**Calculated band gaps of crystals that contain lead**

Calculated values of the band gaps for 17 crystals that contain lead are summarized below. The calculations used r2SCAN as implemented in GPAW. The mean atomic mass in the table is not a result of the calculations but follows directly from the formula.

| crystal | structure | band gap (eV) | mean atomic mass (u) |
|---|---|---|---|
| CaMg4PbS6O24 | P-3 | 5.579 | 25.58 |
| LaAlSnPbO6 | F-43m | 3.897 | 58.78 |
| CaZrHfPbO6 | R3m | 4.161 | 61.30 |
| Ba2SrSn4PbO12 | I4/mmm | 1.897 | 61.82 |
| ZrTiFe2Pb2Bi2O12 | C2 | 1.645 | 63.76 |
| Ti2SnPb3O9 | Cmmm | 2.696 | 65.34 |
| Cd2PbO4 | Pbam | 0.309 | 70.86 |
| Ba2SrHf4PbO12 | I4/mmm | 4.358 | 73.77 |
| VPbS2 | P6_3/mmc | 0.000 | 80.57 |
| ZrHf2Pb3O9 | Cmmm | 2.885 | 80.92 |
| TaPb2BiO6 | C2/m | 2.007 | 90.03 |
| Pb3IF5 | Cmc2_1 | 3.475 | 93.72 |
| MgPbSe2 | I4/mcm | 0.305 | 97.36 |
| SiGe2Sn4Pb | Pm | 0.000 | 106.92 |
| Pd4Ge2SnPb | Pm | 0.000 | 112.11 |
| Ta3Ge2PbC2 | Cmm2 | 0.000 | 114.92 |
| Au3Pb | Fm-3m | 0.000 | 199.53 |

In general, the mean atomic mass is lower where the band gap is larger, with some exceptions. An example that departs from the trend is Pb3IF5. Its band gap of 3.475 eV lies above the 1.645 eV of ZrTiFe2Pb2Bi2O12, yet its mean atomic mass is higher: 93.72 u against 63.76 u.